**Computed values of maximum shift of a host atom, defect formation energy and outward shift of the neighbours for point defects in crystals that contain platinum**

MACE calculations with MACE-MPA-0 provided the maximum shift of a host atom, defect formation energy and outward shift of the neighbours of the 11 point defects in crystals that contain platinum in the table.

```
crystal     crystal structure                                                             defect  max. shift of a host atom (Å)  defect formation energy (eV)  mean outward shift of neighbours (Å)
PtS2                        –                                Pt vacancy, sheet, cell of 35 atoms                          0.143                          4.05                                  0.14
Pt5Rh3                 I4/mmm              Rh vacancy (next to 10 Pt and 2 Rh), cell of 31 atoms                          0.054                          0.88                                 -0.04
PtSi                     Pnma                                Si-on-Pt antisite, cell of 32 atoms                          0.168                          1.44                                  0.01
LiCdPtSn                F-43m                                Sn-on-Pt antisite, cell of 32 atoms                          0.337                          2.34                                  0.14
PtIr                     R-3m                                       Pt vacancy, cell of 31 atoms                          0.096                          1.03                                 -0.06
Ti2NiPtSi2             Pmn2_1  Ni-on-Si antisite (next to 1 Ni, 3 Pt and 5 Ti), cell of 24 atoms                          0.116                          1.70                                 -0.03
Pd3Pt              Cu3Au type                                       Pt vacancy, cell of 31 atoms                          0.031                          1.35                                 -0.03
Be12Pt                 I4/mmm                         Be vacancy (site 1 of 3), cell of 51 atoms                          0.252                          0.30                                 -0.02
PtBi2                    P31m                         Bi vacancy (site 2 of 3), cell of 26 atoms                          0.184                          0.90                                  0.17
FeHgPt2                P4/mmm                                       Pt vacancy, cell of 31 atoms                          0.083                          1.30                                 -0.04
CsPt2Se3                 R-3m                         Pt vacancy (6-fold site), cell of 23 atoms                          0.811                          2.75                                  0.24
```

A larger outward shift of the neighbours tends to accompany a larger maximum shift of a host atom, though not in every case. Although the Pt vacancy in Pd3Pt has a larger outward shift of the neighbours than the Pt vacancy in PtIr (-0.03 Å and -0.06 Å), its maximum shift of a host atom of 0.031 Å is smaller than the 0.096 Å of the Pt vacancy in PtIr. The maximum shift of a host atom ranges from 0.031 Å for the Pt vacancy in Pd3Pt to 0.811 Å for the Pt vacancy in CsPt2Se3.